Listed below are 13 sheets that contain molybdenum together with their band gap, ionisation energy and electron affinity. Each value comes from a calculation with rev-vdW-DF2 in CP2K.

| crystal | form | band gap (eV) | ionisation energy (eV) | electron affinity (eV) |
|---|---|---|---|---|
| WMoTe4 | 3 layers | 0.91 | 4.83 | 3.93 |
| MoTe2 | 3 layers | 0.85 | 4.87 | 4.02 |
| WMoTe3S | single layer | 1.00 | 4.90 | 3.90 |
| WMoSe3S | 2 layers | 1.15 | 4.91 | 3.76 |
| MoTeSe | single layer | 1.25 | 5.08 | 3.83 |
| MoSe2 | 2 layers | 1.20 | 5.15 | 3.95 |
| MoS2 | 4 layers | 0.97 | 5.35 | 4.38 |
| WMoSe4 | single layer | 1.48 | 5.36 | 3.87 |
| WMoS4 | 2 layers | 1.21 | 5.40 | 4.18 |
| W2MoSe2S4 | single layer | 1.70 | 5.70 | 4.00 |
| VReMo2S8 | single layer | 1.40 | 5.94 | 4.54 |
| Hg2MoO4 | single layer | 2.24 | 7.24 | 5.00 |
| MoO3 | single layer | 1.66 | 8.66 | 7.00 |

The band gap and the ionisation energy mostly move in the same direction. A crystal with a larger band gap usually also has a higher ionisation energy. Comparing WMoSe3S with MoS2 shows an exception. The band gap of WMoSe3S is larger (1.15 eV against 0.97 eV), while its ionisation energy is lower (4.91 eV against 5.35 eV).